**Band gap and maximum atomic spin moment of crystals that contain tellurium**

Calculated values (PBEsol, CP2K 2026.2) of the band gap and maximum atomic spin moment for 7 crystals that contain tellurium follow. Structures had been relaxed with r2SCAN before these calculations. The mean atomic mass column follows directly from each formula.

| crystal | structure | mean atomic mass (u) | band gap (eV) | max. spin moment of an atom (μB) |
|---|---|---|---|---|
| CrTe | NiAs type | 89.80 | 0.0 | 4.2 |
| V4GaTe8 | F-43m | 99.56 | 0.0 | 2.3 |
| Mn4GeTe5 | R-3m | 93.04 | 0.0 | 4.8 |
| VTeO4 | P2_1/c | 40.42 | 0.3 | 1.1 |
| Sr2NiTeO6 | I4/m | 45.75 | 0.3 | 1.7 |
| Sr2CuTeO6 | I4/m | 46.24 | 0.8 | 0.7 |
| CuPb2TeO6 | I4/m | 70.15 | 0.9 | 0.7 |

Mean maximum atomic spin moment: 1.1 μB for the 4 crystals that contain oxygen, 3.8 μB for the rest. On the whole, as band gap rises, maximum atomic spin moment falls, with some departures.